Table of density, lattice parameter a and formation energy: crystals of space group P6/mmm that contain copper

Below are the density, lattice parameter a and formation energy for 8 crystals of space group P6/mmm that contain copper. All values are my own calculations, done with PBEsol in GPAW 26.7.0.

```
crystal   density (g/cm³)  a (Å)  formation energy (eV/atom)
LaCu2                7.40  4.287                      −0.179
YCu5                 7.82  4.976                      −0.195
LaNi3Cu2             8.60  5.016                      −0.243
NaLaCu10             7.50  5.038                      −0.017
CaCu5                6.75  5.042                      −0.109
LaCu5                8.26  5.116                      −0.137
SrCu5                7.24  5.192                      −0.050
CuSn                 8.07  5.340                       0.027
```

I get the largest lattice parameter a for CuSn, at 5.340 Å, and the smallest lattice parameter a for LaCu2, at 4.287 Å. As a rule in this table, a larger lattice parameter a goes together with a higher formation energy. LaNi3Cu2 and LaCu2 go against this. LaNi3Cu2 has the larger lattice parameter a of the two, 5.016 Å compared with 4.287 Å, but its formation energy, −0.243 eV/atom, is lower than the −0.179 eV/atom of LaCu2. I see the same break in the pattern for LaCu5 compared with NaLaCu10. LaCu5 has a larger lattice parameter a, 5.116 Å to 5.038 Å, while its formation energy (−0.137 eV/atom) is lower than that of NaLaCu10 (−0.017 eV/atom). The lattice parameter a is almost equal for LaNi3Cu2 and CaCu5, 5.016 Å against 5.042 Å, yet the formation energy differs clearly, −0.243 eV/atom against −0.109 eV/atom.